**The density, formation energy and volume per atom of crystals that contain hafnium**

For 13 crystals that contain hafnium, the density, formation energy and volume per atom were calculated with PBE, using VASP, and are collected in the table below. Note on the mass column: these values follow from the formulas and are not calculated results. The densities are slightly too low as a rule, since PBE usually gives volumes slightly larger than measured.

```
crystal                density (g/cm³)  formation energy (eV/atom)  mean atomic mass (u)  volume per atom (Å³)
ZrHfSi2O8 (I-4m2)                 5.67                       -3.18                 37.82                 11.07
Mg2HfSiO6 (R3)                    5.70                       -2.91                 35.12                 10.23
HfTi2SiO8 (C2/m)                  5.71                       -3.00                 35.86                 10.44
ZrHf2NbO8 (C222)                  6.58                       -3.24                 55.76                 14.06
HfTiSn2O6 (Pmm2)                  6.64                       -2.40                 55.98                 13.99
Ba2HfTiO6 (Amm2)                  6.95                       -3.24                 59.70                 14.26
HfTiSi2 (Pmmn)                    7.16                       -0.50                 70.63                 16.38
Ba3HfSn2O9 (P4/mmm)               7.30                       -2.58                 64.79                 14.73
HfTiO4 (P-4m2)                    7.51                       -3.18                 48.39                 10.69
HfTi2N3 (P2/m)                    8.43                       -1.72                 52.71                 10.38
HfCoSb (half-Heusler)             9.63                        0.25                119.73                 20.65
Hf2TiN3 (C2/m)                   11.17                       -1.74                 74.48                 11.08
Hf3TaN4 (R-3m)                   14.04                       -1.54                 96.56                 11.42
```

The density mostly follows the mean atomic mass: crystals with a higher mean atomic mass generally show a higher density. Not every pair follows the tendency. HfTiSn2O6 has the higher mean atomic mass (55.98 u, compared with 48.39 u for HfTiO4), yet its density is lower (6.64 g/cm³, compared with 7.51 g/cm³). The atoms of HfTiSn2O6 weigh more on average than those of HfTiO4, yet HfTiSn2O6 is less dense. The reason is the volume per atom, which is 13.99 Å³ for HfTiSn2O6 and 10.69 Å³ for HfTiO4. Among the crystals, 3 contain nitrogen. Their mean density is 11.21 g/cm³, while the other crystals have a mean of 6.88 g/cm³.